## Crystals of two elements compared by elastic constant C12, density and elastic constant C11

Here are 11 crystals of two elements, with their elastic constant C12, density and elastic constant C11 as calculated with PET-OMAD-S using UPET.

```
crystal     structure  C12 (GPa)  density (g/cm³)  C11 (GPa)
Ag2Pt    antifluorite     121.20           11.630        115
YAu         CsCl type      69.13           10.634        129
Al2S3            R-3c      66.91            2.918        176
AlP       zinc blende      63.66            2.351        121
BaSi2          P6/mmm      55.74            4.388         64
Zn2Pb    antifluorite      51.73            8.210         46
Ge7C             P3m1      49.23            5.425        128
BaCl2        fluorite      23.30            3.635         49
HgTe           P3_121      18.46            9.123         46
NaH         rock salt      10.75            1.445         45
CsCl        CsCl type       8.64            4.167         37
```

Looking at elastic constant C12 alone, Ag2Pt leads with 121.20 GPa, and CsCl trails with 8.64 GPa. By and large, the higher the elastic constant C12, the higher the elastic constant C11. The tendency has exceptions, among them Ag2Pt and Al2S3. Although the elastic constant C12 of Ag2Pt is higher, at 121.20 GPa against 66.91 GPa, its elastic constant C11 is lower: 115 GPa against 176 GPa.